The following values of lattice parameter b and static permittivity were obtained from PBEsol calculations in VASP 6.6.1 for 10 crystals of space group P2.

\begin{tabular}{lrr}
\hline
crystal & b (Å) & static relative permittivity \\
\hline
HfTi2SnO8 & 5.4596 & 19.4 \\
MgZnMo2O8 & 5.6997 & 18.0 \\
Y2TaNbO8 & 5.4063 & 16.7 \\
La2TaNbO8 & 5.6626 & 17.5 \\
SiGe2SnO8 & 5.3770 & 14.5 \\
Ge3SnO8 & 5.4441 & 14.7 \\
YScTa2O8 & 5.6509 & 23.4 \\
ZrHfGe2O8 & 5.4473 & 14.6 \\
Hf2TiGeO8 & 5.4346 & 16.4 \\
Sc2TaNbO8 & 5.6726 & 24.8 \\
\hline
\end{tabular}

Of all crystals listed, Sc2TaNbO8 has the highest static permittivity (24.8), while SiGe2SnO8 has the lowest (14.5). As a general tendency, the lattice parameter b is larger where the static permittivity is higher. The tendency does not hold for every pair. For Y2TaNbO8, the static permittivity is higher than for ZrHfGe2O8 (16.7 and 14.6), but the lattice parameter b is smaller (5.4063 Å and 5.4473 Å). The series Sc2TaNbO8 24.8, Y2TaNbO8 16.7, La2TaNbO8 17.5 exchanges one element for the next member of its group, but the static permittivity does not change monotonically along it. The 4 crystals that contain germanium have a mean static permittivity of 15.0, while the others have a mean of 20.0.